### Crystals of space group P3m1 that contain phosphorus: effective electron mass and lattice parameter a

Here you will find 9 crystals of space group P3m1 that contain phosphorus with their effective electron mass and lattice parameter a, each value calculated using rSCAN as implemented in GPAW.

| crystal | electron mass (mₑ) | a (Å) |
|---|---|---|
| In3AsP2 | 0.047 | 4.22 |
| YAlP2 | 0.573 | 4.12 |
| Al6SbAs2P3 | 0.371 | 3.99 |
| Al3AsP2 | 0.327 | 3.92 |
| InBSbP | 0.266 | 3.89 |
| AlGa3P4 | 0.297 | 3.86 |
| GaBSbP | 0.360 | 3.76 |
| AlBSbP | 0.266 | 3.76 |
| B3AsP2 | 0.303 | 3.26 |

Of all entries, In3AsP2 has the largest lattice parameter a (4.22 Å) and B3AsP2 has the smallest lattice parameter a (3.26 Å). There is no clear trend linking the lattice parameter a to the effective electron mass in this set. If you separate out the 4 crystals that contain boron, their mean lattice parameter a comes to 3.67 Å. The remaining crystals have a mean of 4.02 Å.